Using r2SCAN as implemented in VASP, the electron affinity, ionisation energy and band gap were calculated for 10 sheets that contain sulfur. The results are shown below. A relaxation with rev-vdW-DF2 preceded these calculations and provided the crystal structures.

| crystal | form | electron affinity (eV) | ionisation energy (eV) | band gap (eV) |
|---|---|---|---|---|
| CrSBr | 2 layers | 5.487 | 6.4 | 0.91 |
| MnPtS4 | single layer | 5.385 | 6.3 | 0.95 |
| ZrSeS | 2 layers | 5.258 | 6.2 | 0.92 |
| Sc2Ge2S5 | single layer | 4.972 | 6.2 | 1.21 |
| MoS2 | 3 layers | 4.334 | 5.6 | 1.23 |
| WS2 | 5 layers | 4.099 | 5.3 | 1.23 |
| CdSnP2S6 | single layer | 3.700 | 5.9 | 2.16 |
| GeSnS3 | single layer | 3.698 | 5.8 | 2.12 |
| Ge2SeS | 2 layers | 3.453 | 4.9 | 1.46 |
| GeS | single layer | 3.236 | 5.2 | 1.93 |

- If we order the crystals by band gap, the electron affinity mostly falls along the list.
- Not every pair follows this. Although CdSnP2S6 has a larger band gap than Ge2SeS (2.16 eV against 1.46 eV), its electron affinity is larger (3.700 eV against 3.453 eV).
- Of the crystals in the table, CdSnP2S6 has the largest band gap, 2.16 eV, and CrSBr the smallest, 0.91 eV.
- A mean band gap of 1.68 eV is found for the 4 crystals that contain germanium, and one of 1.23 eV for the rest.